# Values of minimum optical phonon frequency and density of states near the Fermi level across crystals of space group P-6m2

We report the calculated minimum optical phonon frequency and density of states near the Fermi level of 7 crystals of space group P-6m2. All values come from PBE+D3(BJ) runs in VASP 6.6.1.

```json
[
  {"crystal": "AlBAs2", "min. optical phonon at Γ (cm⁻¹)": -198.20, "DOS within 0.2 eV of the Fermi level (states/eV per atom)": 0.07},
  {"crystal": "LiGaSe2", "min. optical phonon at Γ (cm⁻¹)": -31.79, "DOS within 0.2 eV of the Fermi level (states/eV per atom)": 0.48},
  {"crystal": "TaSnS4", "min. optical phonon at Γ (cm⁻¹)": -25.79, "DOS within 0.2 eV of the Fermi level (states/eV per atom)": 0.47},
  {"crystal": "YNbSe4", "min. optical phonon at Γ (cm⁻¹)": 12.92, "DOS within 0.2 eV of the Fermi level (states/eV per atom)": 1.14},
  {"crystal": "LuNbSe4", "min. optical phonon at Γ (cm⁻¹)": 14.34, "DOS within 0.2 eV of the Fermi level (states/eV per atom)": 1.07},
  {"crystal": "NbWSe4", "min. optical phonon at Γ (cm⁻¹)": 25.18, "DOS within 0.2 eV of the Fermi level (states/eV per atom)": 0.45},
  {"crystal": "TaMoS4", "min. optical phonon at Γ (cm⁻¹)": 27.22, "DOS within 0.2 eV of the Fermi level (states/eV per atom)": 0.39}
]
```

The data give no clear link between the density of states near the Fermi level and the minimum optical phonon frequency. TaMoS4 has the highest minimum optical phonon frequency in the table at 27.22 cm⁻¹, while AlBAs2 has the lowest at −198.20 cm⁻¹. Where the tabulated phonon frequency is negative, it stands for an imaginary frequency. This signals that the structure cannot remain stable in this form.